### Crystals of space group Fm-3m that contain iodine: shear modulus, lattice parameter a and bulk modulus

For 7 crystals of space group Fm-3m that contain iodine, the shear modulus, lattice parameter a and bulk modulus were computed at the PET-MAD-S 1.6 level in UPET 0.3.1 and are listed here.

| crystal | shear modulus (GPa) | a (Å) | bulk modulus (GPa) |
|---|---|---|---|
| Rb2PtI6 | 6.18 | 11.34 | 10.9 |
| Cs2SnI6 | 4.47 | 11.74 | 10.0 |
| Cs2HfI6 | 5.48 | 11.72 | 10.5 |
| K2AgWI6 | 7.50 | 11.49 | 24.3 |
| Cs2CdPbI6 | 7.59 | 12.29 | 18.1 |
| K2SnI6 | 4.82 | 11.53 | 11.8 |
| Li6MgI8 | 12.39 | 11.98 | 19.1 |

In most cases, the crystals with the higher shear modulus also showed the higher bulk modulus. Rb2PtI6 and K2SnI6 went against the tendency. The shear modulus was higher for Rb2PtI6 (6.18 GPa) than for K2SnI6 (4.82 GPa), while the bulk modulus of Rb2PtI6 (10.9 GPa) was lower than that of K2SnI6 (11.8 GPa). Of the crystals in the table, Li6MgI8 had the highest shear modulus (12.39 GPa) and Cs2SnI6 the lowest shear modulus (4.47 GPa). With almost equal shear moduli (7.50 GPa and 7.59 GPa), K2AgWI6 and Cs2CdPbI6 still came out with clearly different bulk moduli, 24.3 GPa and 18.1 GPa.